Below are the elastic constant C44, minimum direct gap and lattice parameter a of 7 crystals with the rock-salt structure. The values come from LAK calculations done in VASP, not from measurement.

```
crystal  C44 (GPa)  minimum direct gap (eV)  a (Å)
MgO         162.86                     5.95  4.203
GaN         158.74                     3.45  4.251
ZnO          89.43                     2.92  4.325
YN          129.05                     1.24  4.938
NaCl         21.14                     6.24  5.547
NaBr         18.21                     5.33  5.872
LaP          39.33                     0.68  6.127
```

- As a rule, the elastic constant C44 tends to be lower where the lattice parameter a is larger.
- Against the tendency, the elastic constant C44 of YN is higher than that of ZnO (129.05 GPa against 89.43 GPa), even though YN has the larger lattice parameter a (4.938 Å against 4.325 Å).
- GaN and ZnO have nearly the same lattice parameter a (4.251 Å and 4.325 Å), but clearly different elastic constant C44: 158.74 GPa against 89.43 GPa.